Record of gap between filled and empty levels, outward shift of the neighbours and defect formation energy for point defects in crystals that contain indium

Runs in VASP with PBEsol gave the gap between filled and empty levels, outward shift of the neighbours and defect formation energy of the 16 point defects in crystals that contain indium listed in the table.

```
crystal	crystal structure	defect	gap between filled and empty levels (eV)	mean outward shift of neighbours (Å)	defect formation energy (eV)
MgAlInO4	Imma	In vacancy, cell of 27 atoms	0.00	0.09	8.08
ScInN2	Pmc2_1	In vacancy, cell of 31 atoms	0.14	0.19	6.80
Al2Ga3InN6	R3	N vacancy (site 1 of 4), cell of 23 atoms	0.00	-0.01	4.21
Sc2Al3InN6	Cm	In-on-Al antisite (site 2 of 3), cell of 36 atoms	1.75	0.12	3.49
YSc3In2N6	Amm2	N vacancy (next to 1 In and 5 Sc), cell of 23 atoms	0.00	0.04	3.23
AlInP2	P-4m2	P-on-Al antisite, cell of 32 atoms	0.40	0.03	2.96
In2CdSe4	P-42m	Cd vacancy, cell of 27 atoms	0.31	-0.57	2.67
Sc3InN4	Cmmm	N vacancy (next to 2 In and 4 Sc), cell of 31 atoms	0.00	0.04	2.43
AlInSbP	Pmm2	P-on-Al antisite, cell of 32 atoms	0.29	-0.01	1.83
GaInSbAs	R3m	Ga-on-Sb antisite, cell of 28 atoms	0.00	-0.17	1.32
Ga2In2As3P	Fmm2	As-on-P antisite, −1% biaxial strain in the (010) plane, cell of 32 atoms	0.06	0.07	0.12
Al2GaInSb4	I-42m	Ga-on-Al antisite, cell of 32 atoms	0.48	-0.01	0.02
InAlSb2	R3m	Al-on-In antisite, cell of 28 atoms	0.48	-0.12	-0.13
In3SbAs2	Cm	As-on-Sb antisite (site 2 of 2), cell of 24 atoms	0.00	-0.12	-0.30
AlIn4As4P	Cm	Al-on-In antisite (site 2 of 4), cell of 30 atoms	0.21	-0.14	-0.46
GaInN2	P3m1	Ga-on-In antisite (site 3 of 3), cell of 36 atoms	0.32	-0.16	-1.42
```

Across these crystals, the gap between filled and empty levels showed no clear dependence on the defect formation energy. The defect energies were calculated for neutral defects, with atoms exchanged with the pure elements.